# Crystals that contain carbon and their transverse speed of sound, effective hole mass and minimum direct gap

The numbers below are calculated, not measured. They give transverse speed of sound, effective hole mass and minimum direct gap for 13 crystals that contain carbon, from PBE runs in GPAW.

| crystal | transverse speed of sound (km/s) | hole mass (mₑ) | minimum direct gap (eV) |
|---|---|---|---|
| VGaC2 (P6_3mc) | 3.463 | 0.526 | 0.8 |
| Ca4TeCI2 (C2/m) | 2.157 | 1.906 | 1.0 |
| CaPbB4C4 (I422) | 3.888 | 0.434 | 1.1 |
| TaGaC2 (P6_3mc) | 2.748 | 3.148 | 1.1 |
| Si2SnC3 (Imm2) | 5.439 | 0.586 | 1.2 |
| NbAlC2 (P6_3mc) | 3.785 | 0.747 | 1.2 |
| SiSn3C4 (P-43m) | 4.053 | 0.504 | 1.7 |
| Li3LaSeC (P3m1) | 2.980 | 1.120 | 1.7 |
| Si3SnC4 (P-43m) | 5.752 | 0.598 | 1.8 |
| Si5GeSnC5 (R3) | 5.455 | 0.581 | 2.2 |
| GeC7 (P-43m) | 8.253 | 0.348 | 2.4 |
| Si5SnC6 (P31m) | 6.295 | 0.648 | 2.5 |
| CO2 (P4_12_12) | 6.546 | 1.469 | 6.8 |

The highest transverse speed of sound in the table belongs to GeC7 (8.253 km/s). The lowest belongs to Ca4TeCI2 (2.157 km/s). If you sort by transverse speed of sound, the minimum direct gap mostly rises along with it. A higher transverse speed of sound tends to mean a larger minimum direct gap. Compare CaPbB4C4 with Li3LaSeC. CaPbB4C4 has a higher transverse speed of sound (3.888 km/s against 2.980 km/s). Its minimum direct gap, though, is smaller: 1.1 eV against 1.7 eV.